Data set of crystals of space group Pmm2 with formation energy and volume per atom

With PBEsol in Quantum ESPRESSO 7.5, the formation energy and volume per atom were calculated for 13 crystals of space group Pmm2. The table collects the results. No calculation is needed for the mean atomic mass, which follows from the formula alone.

```
crystal     formation energy (eV/atom)  mean atomic mass (u)  volume per atom (Å³)
LiZr2BiSe6                       −0.83                 87.22                 28.35
ZrHf2NbO8                        −3.28                 55.76                 10.77
GaIn3SbP3                        −0.16                 78.61                 25.86
Mo2AsN                           −0.19                 70.21                 12.91
Ga5InSb5As                       −0.12                 95.60                 28.43
SnPbTeSe                         −0.37                133.12                 30.45
Au12Sn3Sb                        −0.05                177.60                 18.53
ZrHfSi2O8                        −2.74                 37.82                 11.18
Ag2AuSn                           0.04                132.85                 18.69
CsLiTa2O6                        −2.62                 59.77                 17.80
Nb2Se5                           −0.38                 82.95                 25.47
Cd6Te2SeS3                       −0.50                 92.07                 28.34
Mg2ScNbO6                        −2.70                 28.25                 13.49
```

The largest volume per atom in the table belongs to SnPbTeSe, at 30.45 Å³, and the smallest to ZrHf2NbO8, at 10.77 Å³. Across the table, a larger volume per atom is mostly found in crystals whose mean atomic mass is higher.

Not every pair follows this. Au12Sn3Sb has a higher mean atomic mass than LiZr2BiSe6, 177.60 u against 87.22 u, yet its volume per atom is smaller: 18.53 Å³ against 28.35 Å³. A mean volume per atom of 13.31 Å³ is found for the 4 crystals that contain oxygen, and one of 24.11 Å³ for all others.